**Table of density of states near the Fermi level, lattice parameter a and maximum atomic spin moment for crystals of the CsCl type**

Calculated data: density of states near the Fermi level, lattice parameter a and maximum atomic spin moment of 9 crystals of the CsCl type. Method: AM05. Program: VASP 6.6.1.

```
crystal,DOS within 0.2 eV of the Fermi level (states/eV per atom),a (Å),max. spin moment of an atom (μB)
FeCo,0.755,2.794,2.67
MnNi,0.776,2.867,3.40
CoGe,0.883,2.878,0.62
CrSi,1.188,2.838,0.69
FeRu,1.315,2.906,2.37
NiCu,1.576,2.786,0.22
FeNi,1.627,2.804,2.72
CoPd,1.650,2.946,1.94
CoPt,1.748,2.961,1.88
```

Maximum atomic spin moment says little about density of states near the Fermi level in this set. No clear pattern shows. Similar maximum atomic spin moment does not mean similar density of states near the Fermi level here. FeCo and FeNi have 2.67 μB and 2.72 μB, but 0.755 states/eV per atom and 1.627 states/eV per atom.